Computed band gap and effective hole mass of selected crystals that contain antimony

The table lists the band gap and effective hole mass of 8 crystals that contain antimony, calculated with PBE in VASP.

```
crystal,structure,band gap (eV),hole mass (mₑ)
K8Ag2Au2BiSb3,Cm,1.076,1.215
Sr4AlSbO8,C2/m,2.492,2.622
Cd4Sb6ICl,C2,0.753,0.587
AlGaSbP,Cm,0.482,0.427
LuSbO4,P2_12_12,1.489,1.666
Cs4Sb3P3,Cm,0.509,0.572
KSbS2,C2/c,1.606,1.171
Rb3Sb,Fm-3m,0.415,0.885
```

Crystals with a larger effective hole mass tend to have a larger band gap. Rb3Sb deviates from this trend: its effective hole mass (0.885 mₑ) exceeds that of Cs4Sb3P3 (0.572 mₑ), yet its band gap (0.415 eV) is smaller than that of Cs4Sb3P3 (0.509 eV).